### Crystals with the bcc structure, computed density of states near the Fermi level, density and lattice parameter a

Calculated density of states near the Fermi level, density and lattice parameter a for 9 crystals with the bcc structure follow. Method: r2SCAN+D3(BJ), program: VASP.

| crystal | DOS within 0.2 eV of the Fermi level (states/eV per atom) | density (g/cm³) | a (Å) |
|---|---|---|---|
| K | 0.69 | 0.88 | 5.29 |
| Ca | 1.42 | 1.57 | 4.40 |
| Bi | 0.62 | 11.45 | 3.93 |
| Pb | 0.56 | 11.40 | 3.92 |
| Sb | 0.58 | 7.71 | 3.74 |
| In | 0.45 | 7.35 | 3.73 |
| Li | 0.44 | 0.57 | 3.44 |
| Ag | 0.27 | 10.53 | 3.24 |
| Al | 0.38 | 2.84 | 3.16 |

A higher density of states near the Fermi level generally goes with a larger lattice parameter a, though not in every case. An exception: Ca has a higher density of states near the Fermi level than K (1.42 states/eV per atom, 0.69 states/eV per atom), while its lattice parameter a of 4.40 Å is smaller than the 5.29 Å of K. At the top of the lattice parameter a range is K with 5.29 Å. At the bottom is Al with 3.16 Å.